The table gives band gaps of 9 crystals that contain carbon. These are calculated values, obtained with PBEsol+D3(BJ) in GPAW. The crystal structures were relaxed beforehand with HSE06. The calculations do not give the mean atomic mass. The formula fixes it.

```
crystal       structure  band gap (eV)  mean atomic mass (u)
CdCN2              R-3m            2.3                    38
Be2C       antifluorite            1.9                    10
Cd2HgC3N6          C2/m            1.4                    45
CdHg2C3N6          C2/m            1.0                    53
MgBe7C4           P-43m            0.9                    11
MgBeC      half-Heusler            0.9                    15
Mg2C       antifluorite            0.8                    20
HgCN2              R-3m            0.8                    60
Mg3BeC2           Pn-3m            0.7                    18
```

The band gap ranges from 0.7 eV for Mg3BeC2 to 2.3 eV for CdCN2. No clear link between the band gap and the mean atomic mass appears in these results.